### Density, lattice parameter a and Fermi velocity of crystals with the rock-salt structure

We calculated density, lattice parameter a and Fermi velocity for 8 crystals with the rock-salt structure with rVV10, using Quantum ESPRESSO 7.5. The table gives the results.

```
crystal  density (g/cm³)  a (Å)  mean Fermi velocity (×10⁵ m/s)
SiC                  3.9   4.08                            5.17
ZrAs                 6.6   5.52                            7.04
InSe                 6.1   5.96                            7.94
HfN                 13.4   4.57                           10.40
TaC                 14.1   4.50                            9.51
ZrN                  7.1   4.63                            9.80
InTe                 6.4   6.31                            8.99
ZrSi                 5.0   5.43                            4.37
```

The highest density is found for TaC and the lowest density for SiC, at 14.1 g/cm³ and 3.9 g/cm³. A higher density generally goes with a higher Fermi velocity in this set. One exception is ZrAs compared with InSe: its density is higher (6.6 g/cm³ against 6.1 g/cm³), but its Fermi velocity is lower (7.04 ×10⁵ m/s against 7.94 ×10⁵ m/s).